Let us work through a set of 8 crystals that contain iodine. Their band gaps were calculated with FLEUR at the LDA level and are listed below. The structures used here were not relaxed with the same method. They had been relaxed with PBEsol first. The mean atomic mass is not a calculated result. It follows directly from the formula.

| crystal | structure | mean atomic mass (u) | band gap (eV) |
|---|---|---|---|
| LaI | NiAs type | 132.91 | 0.00 |
| AgI | wurtzite | 117.39 | 1.08 |
| Cs2NaScI6 | Fm-3m | 109.52 | 2.13 |
| NaI | rock salt | 74.95 | 3.41 |
| RbI | rock salt | 106.18 | 3.56 |
| CsI | rock salt | 129.91 | 3.67 |
| KI | rock salt | 83.00 | 3.68 |
| LiI | rock salt | 66.92 | 4.26 |

In this set, LiI has the largest band gap: 4.26 eV. LaI lies at the other end, with 0.00 eV. A rough rule holds in this set. A larger band gap tends to come with a lower mean atomic mass. Treat it as a tendency only.

Not every pair follows the trend. For CsI the band gap is 3.67 eV and the mean atomic mass is 129.91 u. For Cs2NaScI6 they are 2.13 eV and 109.52 u. So CsI has the larger band gap, but its mean atomic mass is higher. A similar band gap does not mean a similar mean atomic mass. CsI and KI show this. The band gap is 3.67 eV against 3.68 eV, but the mean atomic mass is 129.91 u against 83.00 u.